Films with (010) faces, calculated minimum direct gap, electron affinity and ionisation energy

For 9 films with (010) faces, the minimum direct gap, electron affinity and ionisation energy given below were calculated with LDA, using CP2K 2026.2. The structures used here had been relaxed previously with a separate method, r2SCAN.

```
crystal            crystal structure    film  minimum direct gap (eV)  electron affinity (eV)  ionisation energy (eV)
Sc4AlInN6(010)                  C2/m   9.4 Å                     1.02                    2.92                    3.94
Al2AsN(010)                       Cm   5.4 Å                     1.12                    3.76                    4.88
TlAgSe(010)                     Pnma   6.9 Å                     0.74                    4.18                    4.93
Ga3AlN4(010)                      Cm   6.3 Å                     2.02                    4.16                    6.18
Sc5GaN6(010)                    C2/m  14.1 Å                     0.59                    3.34                    3.80
Sc4InN5(010)                    Immm   9.0 Å                     0.70                    3.63                    4.29
In3BiS6(010)                  P2_1/m   7.7 Å                     1.18                    5.02                    6.15
CdBiS2Br(010)                   C2/m   8.0 Å                     1.74                    4.59                    6.27
Al2GaInSbAs3(010)                 Cm   4.2 Å                     1.76                    3.76                    5.42
```

A higher ionisation energy tends to accompany a larger minimum direct gap, though not in every case. TlAgSe(010) and Sc4AlInN6(010) are one exception. TlAgSe(010) has the higher ionisation energy of the two, 4.93 eV compared with 3.94 eV, while its minimum direct gap, 0.74 eV, is smaller than that of Sc4AlInN6(010), 1.02 eV. The 3 crystals in the table that contain scandium differ in mean minimum direct gap from the others: 0.77 eV compared with 1.43 eV. Ga3AlN4(010) has the largest minimum direct gap in the table, 2.02 eV. The smallest value, 0.59 eV, belongs to Sc5GaN6(010). Ga3AlN4(010) and In3BiS6(010) have nearly the same ionisation energy (6.18 eV and 6.15 eV) but clearly different values of minimum direct gap (2.02 eV and 1.18 eV).